For 8 crystals of space group P4/mmm, the table gives densities of states near the Fermi level. Everything in it was computed with revTPSS in VASP. Before these calculations, the structures had been relaxed with LDA, which is another method. The mean atomic mass column comes straight from the formula, not from the calculations.

| crystal | mean atomic mass (u) | DOS within 0.2 eV of the Fermi level (states/eV per atom) |
|---|---|---|
| SrNbSeO2 | 58.30 | 0.30 |
| Al4Ni2AgRh | 54.51 | 0.43 |
| AlCuPt2 | 120.17 | 0.18 |
| In2AgAuPt4 | 164.35 | 0.19 |
| TiNbPb2O6 | 65.12 | 0.23 |
| Al4CoNi2Ag | 49.01 | 0.51 |
| In2CuAgPt4 | 147.67 | 0.24 |
| LiIn2AgPt4 | 140.60 | 0.26 |

Of all the crystals listed, Al4CoNi2Ag has the highest density of states near the Fermi level and AlCuPt2 the lowest density of states near the Fermi level: 0.51 states/eV per atom and 0.18 states/eV per atom, respectively. There is a general tendency for the mean atomic mass to be lower where the density of states near the Fermi level is higher, with some exceptions.

A case that breaks the pattern is In2CuAgPt4. Its density of states near the Fermi level is higher than that of AlCuPt2 (0.24 states/eV per atom vs. 0.18 states/eV per atom), and still its mean atomic mass is higher, 147.67 u against 120.17 u for AlCuPt2. For the 4 crystals that contain platinum, the mean density of states near the Fermi level is 0.22 states/eV per atom. For all the others it is 0.37 states/eV per atom.